### Crystals of space group Fm-3m that contain oxygen: maximum zone-centre phonon frequency without LO shift, lattice parameter a and minimum optical phonon frequency

The table lists maximum zone-centre phonon frequency without LO shift, lattice parameter a and minimum optical phonon frequency for 15 crystals of space group Fm-3m that contain oxygen, calculated with MACE-MPA-0 in MACE.

```
crystal    max. phonon at Γ, no LO shift (cm⁻¹)   a (Å)  min. optical phonon at Γ (cm⁻¹)
NaSr2ClO6                                634.95  7.8638                             -128
SrRu2PbO6                                644.50  7.9968                             -188
Ca2AgOsO6                                699.35  8.2712                             -266
HgPb2TeO6                                709.79  8.4506                             -211
Ba2ZrPbO6                                711.79  8.6013                             -110
Sr2ZrPbO6                                764.01  8.4712                             -190
La2ScRuO6                                768.15  8.0460                             -235
SrEu2IrO6                                782.69  8.4984                             -239
LaYGa2O6                                 790.00  7.7578                             -274
Ca2ZrPbO6                                795.02  8.4160                             -239
ScHg2SbO6                                802.25  8.1007                             -255
ZrHfSn2O6                                817.20  8.3292                             -213
Lu2ZrCoO6                                846.96  7.8308                             -343
LuTaGe2O6                                871.54  8.2493                             -269
Li2TaNbO6                                957.46  7.9553                             -255
```

Among these crystals, Ba2ZrPbO6 has the highest minimum optical phonon frequency, -110 cm⁻¹, and Lu2ZrCoO6 has the lowest, -343 cm⁻¹. There is a general tendency for a higher maximum zone-centre phonon frequency without LO shift to go with a lower minimum optical phonon frequency. A departure from this pattern is seen for ZrHfSn2O6 and Ca2AgOsO6. Their maximum zone-centre phonon frequencies without LO shift are 817.20 cm⁻¹ and 699.35 cm⁻¹, so ZrHfSn2O6 has the higher maximum zone-centre phonon frequency without LO shift, but the minimum optical phonon frequencies are -213 cm⁻¹ and -266 cm⁻¹, so the minimum optical phonon frequency of ZrHfSn2O6 is higher. Imaginary phonon frequencies are written as negative numbers in the following table, and any structure with such a frequency is not stable in the form considered.